For 7 crystals that contain indium we calculated the mean nearest-neighbour distances with PBE+D3 in CP2K 2026.2. The values are set out in the following table. Mean atomic mass is included for reference. It is set by the formula and is not a calculated quantity.

| crystal | mean atomic mass (u) | mean nearest-neighbour distance (Å) |
|---|---|---|
| ZnIn2Te4 (I-4) | 115 | 2.72 |
| AlGaInSb3 (Cm) | 96 | 2.71 |
| In4Te3S3 (Cm) | 94 | 2.63 |
| Ga6InSb5As2 (R3m) | 92 | 2.62 |
| Ga2InSbAs2 (Cm) | 88 | 2.54 |
| In4B4As3P5 (Pmm2) | 55 | 2.21 |
| Li2GaInO4 (P-3m1) | 33 | 1.86 |

The largest mean nearest-neighbour distance belongs to ZnIn2Te4 (2.72 Å) and the smallest to Li2GaInO4 (1.86 Å). Ranked by mean atomic mass, the crystals fall in exactly the same order as when ranked by mean nearest-neighbour distance.